For 8 crystals that contain indium, the density and volume per atom come from calculations with r2SCAN in VASP. The table collects them.

| crystal | structure | density (g/cm³) | volume per atom (Å³) |
|---|---|---|---|
| RbInBr4 | P2_1/c | 4.1 | 35.2 |
| Al2In4Sb3As3 | C2 | 5.2 | 29.6 |
| InCuSiO4 | I2_12_12_1 | 5.2 | 12.3 |
| AlIn5As6 | P3m1 | 5.3 | 27.5 |
| In6Se | R-3m | 5.4 | 33.9 |
| Al2In4PN5 | P3m1 | 5.5 | 15.4 |
| GaIn5As5N | P3m1 | 5.6 | 25.7 |
| In8Te6SeS | Cmm2 | 5.8 | 32.1 |

The density does not follow the volume per atom in any clear way here. The density follows from the mean atomic mass over the volume per atom. For mass in u and volume in Å³, the factor 1.6605 converts the result to g/cm³.

Whether every crystal in this list can be made is not shown by these calculations. Some are known only on paper.